### Crystals that contain rhodium, calculated density and density of states near the Fermi level

Using VASP with AM05, we computed the density and density of states near the Fermi level of 16 crystals that contain rhodium. The table gives the values. The column for mean atomic mass came from the formula alone, not from the calculations.

<table>
<tr><th>crystal</th><th>structure</th><th>mean atomic mass (u)</th><th>density (g/cm³)</th><th>DOS within 0.2 eV of the Fermi level (states/eV per atom)</th></tr>
<tr><td>ZnRh2Ge3</td><td>Fmm2</td><td>82</td><td>8.87</td><td>0.4</td></tr>
<tr><td>MnRh2Ge</td><td>Heusler</td><td>83</td><td>10.32</td><td>0.5</td></tr>
<tr><td>Al3Rh2Ru</td><td>P4/mmm</td><td>65</td><td>8.20</td><td>0.3</td></tr>
<tr><td>PdRhO2</td><td>R-3m</td><td>60</td><td>8.49</td><td>0.2</td></tr>
<tr><td>Rh3Pb2Se2</td><td>R-3m</td><td>126</td><td>10.83</td><td>0.5</td></tr>
<tr><td>RhIrMo6</td><td>Pm-3</td><td>109</td><td>12.12</td><td>1.2</td></tr>
<tr><td>CuRh3</td><td>Pmmm</td><td>93</td><td>11.93</td><td>1.3</td></tr>
<tr><td>MnGaRh2</td><td>Heusler</td><td>83</td><td>10.36</td><td>0.7</td></tr>
<tr><td>Cu7Rh</td><td>Fm-3m</td><td>68</td><td>9.73</td><td>0.5</td></tr>
<tr><td>CdRh2Ge3</td><td>Fmm2</td><td>89</td><td>9.16</td><td>0.4</td></tr>
<tr><td>InRh2Ge3</td><td>Fmm2</td><td>90</td><td>9.14</td><td>0.4</td></tr>
<tr><td>RhGe</td><td>zinc blende</td><td>88</td><td>7.25</td><td>0.4</td></tr>
<tr><td>Mn2CoRhGe2</td><td>P-6m2</td><td>69</td><td>9.10</td><td>0.7</td></tr>
<tr><td>AlRh</td><td>CsCl type</td><td>65</td><td>8.24</td><td>0.3</td></tr>
<tr><td>RhRu</td><td>C2</td><td>102</td><td>12.79</td><td>0.9</td></tr>
<tr><td>HfRh3</td><td>Cu3Au type</td><td>122</td><td>13.84</td><td>0.9</td></tr>
</table>

The density ranged from 7.25 g/cm³ for RhGe to 13.84 g/cm³ for HfRh3. In most cases, the crystals with the higher density of states near the Fermi level also showed the higher density. The trend did not hold for RhGe and PdRhO2: RhGe had the higher density of states near the Fermi level (0.4 states/eV per atom, against 0.2 states/eV per atom for PdRhO2), but its density, 7.25 g/cm³, was lower than that of PdRhO2, 8.49 g/cm³. Likewise, CuRh3 had a higher density of states near the Fermi level than HfRh3, 1.3 states/eV per atom as opposed to 0.9 states/eV per atom, while the density of CuRh3 was lower than that of HfRh3, 11.93 g/cm³ as opposed to 13.84 g/cm³. The 6 crystals that contain germanium had a mean density of 8.97 g/cm³, the others one of 10.65 g/cm³.